Listed below are the transverse speed of sound, Poisson's ratio, volume per atom and longitudinal speed of sound of 16 crystals that contain sulfur. All values were calculated with PET-OMat-S using UPET.

| crystal | structure | transverse speed of sound (km/s) | Poisson's ratio | volume per atom (Å³) | longitudinal speed of sound (km/s) |
|---|---|---|---|---|---|
| Ba4SeS3 | Pm-3m | 2.31 | 0.256 | 34.604 | 4.04 |
| CsLaS2 | R-3m | 2.16 | 0.267 | 33.083 | 3.84 |
| Cd5Te2Se2S | Cm | 1.68 | 0.338 | 31.494 | 3.39 |
| TlAgTeS | P1 | 1.42 | 0.346 | 31.061 | 2.93 |
| Hg5TeSe2S2 | Imm2 | 1.36 | 0.351 | 30.393 | 2.85 |
| Cd2HgSe2S | P3m1 | 1.62 | 0.347 | 28.904 | 3.35 |
| Mg4Se3S | P3m1 | 2.32 | 0.350 | 25.937 | 4.83 |
| Y3Au3SeS5 | R3 | 1.42 | 0.379 | 25.155 | 3.21 |
| Cd3CoS4 | Amm2 | 2.16 | 0.335 | 24.019 | 4.34 |
| In2CdS4 | spinel | 2.16 | 0.346 | 23.907 | 4.44 |
| MgZn2Cd3S6 | P3m1 | 2.30 | 0.335 | 23.609 | 4.61 |
| CeS | rock salt | 2.57 | 0.265 | 23.082 | 4.54 |
| AlCuTeS | I2_12_12_1 | 2.47 | 0.302 | 23.020 | 4.64 |
| Fe4Te7S | R3 | 2.93 | 0.227 | 19.787 | 4.92 |
| MgBe3SeS3 | R3m | 3.78 | 0.272 | 17.130 | 6.76 |
| Cu2B2SeS3 | C2 | 3.58 | 0.270 | 14.891 | 6.38 |

The Poisson's ratio ranges from 0.227 for Fe4Te7S to 0.379 for Y3Au3SeS5. A tendency is seen for the transverse speed of sound to be lower in crystals whose Poisson's ratio is higher. This does not hold for Mg4Se3S and CsLaS2. The Poisson's ratio of Mg4Se3S is higher, 0.350 against 0.267, while its transverse speed of sound is higher, 2.32 km/s against 2.16 km/s.